The volume per atom and density tabulated here were calculated for 12 crystals of space group Pmmm that contain nitrogen. The calculations used PBE and were run in VASP.

| crystal | volume per atom (Å³) | density (g/cm³) |
|---|---|---|
| SrHgN | 36.9 | 4.5 |
| ScAl5N6 | 9.0 | 4.1 |
| Mg2Si3N | 16.1 | 2.5 |
| Al2InN3 | 13.9 | 4.2 |
| LiSi2N2 | 18.2 | 1.7 |
| GaN | 12.2 | 5.7 |
| BN | 6.3 | 3.3 |
| Zn2SnN2 | 19.2 | 4.8 |
| Y5AlN6 | 13.8 | 5.6 |
| Y3AlN4 | 13.4 | 5.4 |
| MgSiN | 11.9 | 3.1 |
| AlN | 12.1 | 2.8 |

- In terms of density, GaN (5.7 g/cm³) and LiSi2N2 (1.7 g/cm³) mark the two ends of the range.
- No clear relationship between the volume per atom and the density emerges from this table.
- Density is the mean atomic mass divided by the volume per atom. With mass in u and volume in Å³, multiplying by 1.6605 gives g/cm³.